### Bulk modulus, Young's modulus and volume per atom for a set of crystals of space group Immm

The bulk modulus, Young's modulus and volume per atom of 12 crystals of space group Immm were computed with PBEsol in the unnamed code. The table collects the results.

```
crystal      bulk modulus (GPa)  Young's modulus (GPa)  volume per atom (Å³)
HfTi2C3                   256.7                 442.32                 10.71
WSi3O8                    283.4                 425.58                  8.74
Si3GeSn4O16               233.2                 311.19                 10.13
Mg2VO3                    172.4                 290.27                  9.35
SiGeSn6O16                204.7                 259.41                 11.23
Al2InFe3Co6               201.5                 244.81                 11.68
AlIn2Fe3Co6               192.7                 211.61                 12.21
Mg2SnS3                    69.7                  96.32                 19.85
Sc2TeS2                    53.3                  80.45                 24.14
Li9BiSb2                   32.3                  61.63                 17.50
KNa2Cl3                    22.4                  31.16                 24.91
K5NaMnCl8                  18.3                  25.01                 29.71
```

The volume per atom tends to fall as the Young's modulus rises. For HfTi2C3 and Mg2VO3 the order is not as expected. HfTi2C3 has a higher Young's modulus (442.32 GPa against 290.27 GPa) and a larger volume per atom (10.71 Å³ against 9.35 Å³). For the 4 crystals that contain oxygen, the mean volume per atom is 9.86 Å³, against 18.84 Å³ for the rest. Of all entries, K5NaMnCl8 has the largest volume per atom (29.71 Å³). WSi3O8 has the smallest (8.74 Å³).